Below are volume per atom and bulk modulus of 13 crystals of space group R-3m. All values come from SevenNet-0 calculations run in SevenNet 0.13.0.

\begin{tabular}{lrr}
\hline
crystal & volume per atom (Å³) & bulk modulus (GPa) \\
\hline
Ba4TlCdSn2 & 39.01 & 19.6 \\
Ni3SnPbS2 & 17.36 & 55.3 \\
CuBiTe2 & 27.10 & 56.3 \\
MgPbSe2 & 25.32 & 60.7 \\
Al2Tl2SO3 & 20.01 & 69.0 \\
MgPtO2 & 11.72 & 91.6 \\
AlAg & 16.96 & 95.5 \\
CoCu5S8 & 16.38 & 104.8 \\
AlCu & 13.72 & 109.2 \\
Fe2Co3Ni3 & 10.88 & 111.9 \\
AlAu & 17.50 & 116.6 \\
Al2Fe5 & 11.97 & 140.9 \\
Zn2Al3InO8 & 10.63 & 168.1 \\
\hline
\end{tabular}

Of all entries, Zn2Al3InO8 has the highest bulk modulus at 168.1 GPa, while Ba4TlCdSn2 has the lowest at 19.6 GPa. As a rule, though not without exceptions, a crystal with a larger volume per atom has a lower bulk modulus. Not every pair follows this. For AlAu the volume per atom is 17.50 Å³, for MgPtO2 it is 11.72 Å³, yet the bulk modulus of AlAu, at 116.6 GPa, is higher than the 91.6 GPa of MgPtO2. The 6 crystals that contain aluminium have a mean bulk modulus of 116.5 GPa. The others average 71.5 GPa. A similar volume per atom does not ensure a similar bulk modulus: Ni3SnPbS2 and AlAu have 17.36 Å³ and 17.50 Å³, yet 55.3 GPa and 116.6 GPa. Along AlCu 109.2 GPa, AlAg 95.5 GPa, AlAu 116.6 GPa, one element moves down its group, but the bulk modulus neither rises nor falls all the way.